# Table of density and mean nearest-neighbour distance for crystals that contain tin

The table lists the density and mean nearest-neighbour distance of 15 crystals that contain tin, calculated with r2SCAN in VASP. The mean atomic mass column reflects the formula of each crystal, not a computed value.

```
crystal        structure  density (g/cm³)  mean atomic mass (u)  mean nearest-neighbour distance (Å)
Si5Sn              I-4m2             3.22                    43                                 2.41
ZrSnTeS3              P1             3.64                    72                                 2.47
ZnAg2SnH8           P3m1             3.80                    34                                 1.69
Si5Ge5SnC             Pm             4.33                    53                                 2.25
Si3Ge4Sn3            R3m             4.78                    73                                 2.49
Ag2HgSnS4           Ama2             5.56                    83                                 2.46
BaSr3Sn2O8            Cm             5.92                    55                                 2.18
Ge2SnTe2Se         P-3m1             6.18                   100                                 2.95
SrCaCo8Sn4          I422             7.24                    77                                 2.58
HfGe2SnO8            I-4             7.64                    48                                 1.83
In5CuAgSn           P4mm             7.89                   108                                 2.99
SnC            rock salt             8.08                    65                                 2.38
Ag2Sn       antifluorite             8.18                   111                                 2.80
Y2MgAu2Sn           P3m1             8.36                   119                                 2.85
CuAgSn               R3m             8.74                    97                                 2.68
```

In general, where the density is higher, the mean atomic mass is higher too. HfGe2SnO8 and Si3Ge4Sn3 go the other way. HfGe2SnO8 has the higher density, 7.64 g/cm³ against 4.78 g/cm³, and still its mean atomic mass is lower, 48 u against 73 u. With a volume per atom of 25.40 Å³ against 10.33 Å³, the atoms of Si3Ge4Sn3 take up more room than those of HfGe2SnO8. This makes Si3Ge4Sn3 less dense despite its heavier atoms, since density is mean atomic mass over volume per atom. Splitting the table, the 3 crystals that contain silicon give a mean density of 4.11 g/cm³, the remaining ones 6.77 g/cm³.

Whether all of these crystals can be made lies outside what these calculations show, and some of them exist only on paper.